Films that contain gallium and their band gap and ionisation energy

Below you will find 16 films that contain gallium. Their band gap and ionisation energy were computed with HSE06@PBE in GPAW. All structures used here were first relaxed with PBE.

| crystal | crystal structure | film | band gap (eV) | ionisation energy (eV) |
|---|---|---|---|---|
| LiGaS2(110) | I-42d | 6.0 Å | 3.777 | 6.9 |
| AlGaS3(001) | C2/m | 6.9 Å | 2.855 | 7.3 |
| Ga2InN3(100) | Cmc2_1 | 10.0 Å | 2.146 | 6.8 |
| AlGaInN3(11-20) | P3m1 | 8.2 Å | 1.875 | 6.1 |
| Ga2S3(11-20) | R-3c | 9.3 Å | 1.478 | 6.9 |
| GaInTeSe(100) | C2 | 12.7 Å | 1.258 | 5.4 |
| AlGaO3(100) | C2/m | 15.7 Å | 4.207 | 8.1 |
| AlGaSbAs(010) | Cm | 4.2 Å | 2.251 | 5.7 |
| AlGa4P5(100) | I-4 | 17.4 Å | 1.855 | 5.0 |
| GaInS3(010) | Cm | 5.7 Å | 2.330 | 6.8 |
| GaAs(11-20) | wurtzite | 4.1 Å | 2.445 | 5.9 |
| GaAgSe2(110) | I-42d | 8.6 Å | 2.224 | 6.4 |
| Ga2O3(10-11) | R-3c | 4.2 Å | 3.855 | 8.4 |
| AlGa2As2P(11-20) | P3m1 | 10.0 Å | 1.526 | 5.6 |
| Ga5SbP4(100) | Imm2 | 8.0 Å | 1.789 | 5.6 |
| Al2GaP3(100) | I-4m2 | 5.8 Å | 1.151 | 6.0 |

- If you compare pairs of crystals, the one with the higher ionisation energy mostly also has the larger band gap.
- Compare Ga2S3(11-20) with AlGaSbAs(010): Ga2S3(11-20) has a higher ionisation energy (6.9 eV versus 5.7 eV), and still its band gap of 1.478 eV is smaller than the 2.251 eV of AlGaSbAs(010).
- Crystals that contain phosphorus (4 of them) have a mean band gap of 1.580 eV, whereas the other crystals average 2.558 eV.
- The band gap ranges from 1.151 eV for Al2GaP3(100) up to 4.207 eV for AlGaO3(100).
- GaAs(11-20) and Al2GaP3(100) almost match in ionisation energy, at 5.9 eV and 6.0 eV, but differ clearly in band gap, at 2.445 eV and 1.151 eV.